Lattice parameter c, density, lattice parameter b and formation energy for crystals of space group Fmm2 that contain fluorine

This table collects 7 crystals of space group Fmm2 that contain fluorine together with their lattice parameter c, density, lattice parameter b and formation energy. The values come from calculations with PET-MAD-S 1.6, run in UPET.

```
crystal,c (Å),density (g/cm³),b (Å),formation energy (eV/atom)
Cd3Br3ClF2,11.37,4.101,10.975,-1.48
Cs2PtH3F3,8.90,4.912,9.269,-1.47
LuYCl3F3,9.54,3.342,10.486,-3.47
Cd3BrCl3F2,10.74,3.715,11.086,-1.55
Cs2PtBr3F3,10.27,4.849,10.826,-1.84
Cs2PtCl3F3,9.76,4.428,10.488,-1.95
Cs2PtI3F3,11.64,4.895,11.279,-1.67
```

The lattice parameter c runs from 8.90 Å for Cs2PtH3F3 up to 11.64 Å for Cs2PtI3F3. As a general tendency, the lattice parameter c is larger where the lattice parameter b is larger. Cd3BrCl3F2 and Cd3Br3ClF2 go against this. With 11.086 Å, Cd3BrCl3F2 has the larger lattice parameter b (for Cd3Br3ClF2 it is 10.975 Å), but the lattice parameter c of Cd3BrCl3F2, 10.74 Å, is smaller than that of Cd3Br3ClF2, 11.37 Å. On average, the lattice parameter c is 10.79 Å for the 3 crystals that contain bromine and 9.96 Å for the remaining ones. Look at the series Cs2PtCl3F3 9.76 Å, Cs2PtBr3F3 10.27 Å, Cs2PtI3F3 11.64 Å. Only one element is swapped, each time for the next one down its group, and the lattice parameter c goes up every time.